**Crystals of three elements and their computed elastic constant C44, shear modulus and formation energy**

Here we gather the calculated elastic constant C44, shear modulus and formation energy of 13 crystals of three elements. Every value was obtained with PBEsol using VASP 6.6.1.

| crystal | C44 (GPa) | shear modulus (GPa) | formation energy (eV/atom) |
|---|---|---|---|
| Tl2SiF6 (Fm-3m) | 5.98 | 6.2 | −2.6466 |
| Ca4PdSe6 (R-3c) | 7.72 | 12.4 | −1.4572 |
| KAgO (I4/mmm) | 8.78 | 14.1 | −0.8220 |
| HfTiS4 (I-4) | 10.03 | 7.6 | −1.1225 |
| Ag3SCl (R3) | 13.62 | 14.0 | −0.1841 |
| Li2CuI3 (P-3m1) | 14.86 | 14.0 | −0.9278 |
| Be3CdTe4 (P-43m) | 34.65 | 28.1 | −0.2963 |
| Ga3As2P (P3m1) | 40.92 | 46.2 | −0.3264 |
| TbNiSb (half-Heusler) | 47.17 | 57.5 | −0.9060 |
| TiRuTe (half-Heusler) | 58.05 | 58.4 | −0.5968 |
| TaInPt (half-Heusler) | 80.21 | 70.8 | −0.3821 |
| Al2CS (P-4m2) | 82.37 | 66.4 | −0.5308 |
| Si5SnN8 (F-43m) | 257.87 | 185.3 | −0.9066 |

Of all the crystals in the table, Si5SnN8 has the highest elastic constant C44, at 257.87 GPa, whereas Tl2SiF6 has the lowest elastic constant C44, at 5.98 GPa. On the whole, the shear modulus and the elastic constant C44 rise together: where the shear modulus is higher, the elastic constant C44 is mostly higher too, with some exceptions. KAgO and Ag3SCl run against this tendency. KAgO has the higher shear modulus (14.1 GPa against 14.0 GPa), while its elastic constant C44 of 8.78 GPa is lower than the 13.62 GPa of Ag3SCl.